## Computed density and volume per atom of crystals with the spinel structure

For 21 crystals with the spinel structure, density and volume per atom were calculated with PET-MAD-S 1.6 in UPET and are given in the table. The mean atomic mass was not calculated but followed from the formula.

```
crystal	mean atomic mass (u)	density (g/cm³)	volume per atom (Å³)
In2CdSe4	94	5.867	26.60
Y2CdSe4	87	4.979	28.88
Na2WSe4	78	4.653	27.82
ZrHf2N4	72	9.056	13.21
Al2CdSe4	69	5.006	22.85
In2CdS4	67	4.816	23.17
MgSc2Se4	61	4.093	24.93
ZnIn2S4	60	4.677	21.47
ZnIn2O4	51	6.720	12.67
Na2WS4	51	3.515	24.16
Co2NiS4	44	5.041	14.34
CoNi2S4	44	4.995	14.46
FeNi2S4	43	4.941	14.47
Na2WO4	42	5.234	13.32
ZnGa2O4	38	6.180	10.32
V2GaO4	34	5.562	10.05
Mg2SnO4	33	4.877	11.25
Ge2SiN4	33	5.849	9.30
Na2MoO4	29	3.685	13.26
Mg2GeO4	26	4.386	10.02
LiTi2O4	24	3.781	10.46
```

The largest volume per atom was found for Y2CdSe4, at 28.88 Å³. The smallest volume per atom was that of Ge2SiN4, at 9.30 Å³. A tendency showed between mean atomic mass and volume per atom: the two mostly rose together. ZrHf2N4 and Na2WS4 did not fit the tendency. ZrHf2N4 had the higher mean atomic mass, 72 u against 51 u, and still the smaller volume per atom, 13.21 Å³ against 24.16 Å³. Down the group (Na2WO4 13.32 Å³, Na2WS4 24.16 Å³, Na2WSe4 27.82 Å³), the volume per atom went up step by step. Of the crystals listed, 5 contain selenium. Their mean volume per atom was 26.22 Å³, that of the others 14.12 Å³.